For 11 crystals of three elements, the table gives density, Poisson's ratio and elastic constant C12. The values come from PET-MAD-S 1.6 calculations that I run in UPET 0.3.1. The mean atomic mass is not a calculated result. It follows from the formula alone.

| crystal | structure | mean atomic mass (u) | density (g/cm³) | Poisson's ratio | C12 (GPa) |
|---|---|---|---|---|---|
| Li3AuI4 | I4/mmm | 90.67 | 5.48 | 0.2977 | 23.46 |
| Ta5VN6 | P-6 | 86.64 | 12.93 | 0.2492 | 218.43 |
| TiCuRu2 | P4/mmm | 78.39 | 9.50 | 0.3655 | 157.06 |
| Al3Pd4Sn | R3 | 78.17 | 8.43 | 0.3254 | 96.94 |
| YAgS2 | R-3m | 65.22 | 5.03 | 0.3882 | 67.96 |
| Sn4SeS7 | R3m | 64.85 | 4.49 | 0.2482 | 26.60 |
| K4CdAs2 | R-3m | 59.81 | 2.59 | 0.3217 | 10.54 |
| TaV2N3 | R32 | 54.14 | 9.58 | 0.1778 | 154.90 |
| CaIn2O4 | spinel | 47.67 | 5.56 | 0.3601 | 119.07 |
| InBP2 | R3m | 46.89 | 4.29 | 0.2637 | 44.55 |
| Rb2MgF4 | I4/mmm | 38.75 | 3.98 | 0.2701 | 29.41 |

I see no clear relation between the Poisson's ratio and the mean atomic mass in this table. TaV2N3 has the lowest Poisson's ratio, 0.1778, and YAgS2 the highest, 0.3882. Ta5VN6 and Sn4SeS7 have nearly the same Poisson's ratio, 0.2492 and 0.2482, but their mean atomic mass differs clearly: 86.64 u against 64.85 u.